# Results for crystals of three elements: band gap and effective electron mass

We calculated the band gap and effective electron mass of 15 crystals of three elements with GLLB-SC, using GPAW, and the results are given below. All structures had first been relaxed with PBEsol.

| crystal | structure | band gap (eV) | electron mass (mₑ) |
|---|---|---|---|
| Hf2SiN4 | R3m | 1.2 | 0.28 |
| CdGeP2 | I-42d | 1.6 | 0.10 |
| ZrHfS4 | P-4m2 | 1.8 | 0.51 |
| RbInTe2 | I4/mcm | 2.0 | 0.30 |
| Zn3TeS2 | R3 | 2.0 | 0.19 |
| Zn2SO | Cm | 2.7 | 0.21 |
| ZrSn3C4 | P-43m | 2.9 | 0.42 |
| GeSeS | Pc | 3.1 | 0.70 |
| Hf2SiN4 | Cc | 4.1 | 1.30 |
| Li8PbO6 | R-3 | 4.7 | 0.82 |
| SrSiN2 | Cmce | 5.2 | 0.44 |
| CdPbF4 | P4/mmm | 5.2 | 0.54 |
| Zr3TiO8 | C222 | 5.5 | 1.19 |
| CdPb3F8 | Pm-3m | 6.8 | 2.32 |
| ZrHf3O8 | P-42m | 7.6 | 1.17 |

Of all entries, the effective electron mass was largest for CdPb3F8 (2.32 mₑ) and smallest for CdGeP2 (0.10 mₑ). Where the band gap was larger, the effective electron mass was usually larger too.

This did not hold for Zn2SO and ZrHfS4. Zn2SO had a larger band gap (2.7 eV, against 1.8 eV for ZrHfS4), and yet its effective electron mass was smaller: 0.21 mₑ against 0.51 mₑ. The tendency also failed for SrSiN2 and GeSeS. Here SrSiN2 was the crystal with the larger band gap, 5.2 eV compared with 3.1 eV, and still its effective electron mass was smaller than that of GeSeS: 0.44 mₑ against 0.70 mₑ. The mean effective electron mass was 1.23 mₑ for the 3 crystals that contain lead, against 0.57 mₑ for the rest.